### Calculated band gaps of crystals of space group P3m1 that contain lead

For 9 crystals of space group P3m1 that contain lead, the band gaps have been calculated with WC, using Elk. The results are collected in the table below. All calculations start from structures that had previously been relaxed with PBEsol. The mean atomic mass is included for reference. It is obtained from the formula and does not depend on the calculations.

\begin{tabular}{lrr}
\hline
crystal & band gap (eV) & mean atomic mass (u) \\
\hline
MgPbSe2 & 0.92 & 97.36 \\
ZnPbSe2 & 0.49 & 107.63 \\
Zn2Pb2Te2SeS & 0.52 & 113.92 \\
Ge2PbTe2Se & 0.47 & 114.44 \\
HgPbSeS & 0.44 & 129.71 \\
Pb2SeS & 0.00 & 131.36 \\
HgPbSe2 & 0.32 & 141.43 \\
Pb3TeSeS & 0.33 & 143.37 \\
SiPb3 & 0.00 & 162.42 \\
\hline
\end{tabular}

The table shows a tendency for the band gap to decrease as the mean atomic mass increases, though not without exceptions. Pb3TeSeS and Pb2SeS form an exception: the higher mean atomic mass belongs to Pb3TeSeS (143.37 u, compared with 131.36 u), whereas its band gap (0.33 eV) is larger than that of Pb2SeS (0.00 eV). An almost identical mean atomic mass, 129.71 u for HgPbSeS and 131.36 u for Pb2SeS, does not lead to a similar band gap. The values are 0.44 eV and 0.00 eV.